**Crystals of space group R3m and their calculated transverse speed of sound, volume per atom and elastic constant C33**

This table reports calculated transverse speed of sound, volume per atom and elastic constant C33 for 7 crystals of space group R3m. The calculations were made with PET-OMat-S in UPET.

```
crystal,transverse speed of sound (km/s),volume per atom (Å³),C33 (GPa)
Sc2Ga2InN5,3.60,11.1,363.4
Al3CoNi,3.26,13.6,192.2
Al3Ga2As2P3,3.55,21.9,149.5
Ga5Sb2P3,2.68,24.4,117.5
Si7Sn3,3.31,24.7,134.5
In2TeC,1.77,25.6,74.5
Ga5Sb4P,2.40,28.1,101.5
```

As a tendency, the elastic constant C33 and the volume per atom run in opposite directions: the crystals whose elastic constant C33 is higher mostly have a volume per atom that is smaller. Compared with Ga5Sb2P3, Si7Sn3 has a higher elastic constant C33, 134.5 GPa against 117.5 GPa. Its volume per atom, however, is larger: 24.7 Å³ for Si7Sn3 and 24.4 Å³ for Ga5Sb2P3. Sc2Ga2InN5 has the highest elastic constant C33 in the table, at 363.4 GPa, while In2TeC has the lowest, at 74.5 GPa.